This table gives calculated values of the estimated Vickers hardness and lattice parameter a for 7 crystals of space group P3m1 that contain arsenic. All values come from MACE-MPA-0 calculations run in MACE 0.3.16.

```
crystal	estimated Vickers hardness (GPa)	a (Å)
GaIn2As2P	3.8	4.2261
AlGa5Sb3As3	4.2	4.2198
Ga8Sb3As3P2	4.4	4.1378
Al2Ga6SbAs7	4.6	4.0885
Al2Ga6As7N	4.2	3.9767
Al2GaB3As6	5.4	3.6999
GaB3As4	6.7	3.4711
```

Of all crystals in the table, GaIn2As2P has the largest lattice parameter a (4.2261 Å), and GaB3As4 has the smallest lattice parameter a (3.4711 Å). Crystals with a larger lattice parameter a tend to have a lower estimated Vickers hardness. One exception is Ga8Sb3As3P2, whose lattice parameter a of 4.1378 Å is larger than the 3.9767 Å of Al2Ga6As7N, whilst its estimated Vickers hardness, 4.4 GPa, is higher than 4.2 GPa. Among the crystals in the table, 3 contain antimony. Their mean lattice parameter a is 4.1487 Å, compared with 3.8434 Å for all others. Whether all of these crystals can be made is not something these calculations can show. Some exist only as computed structures.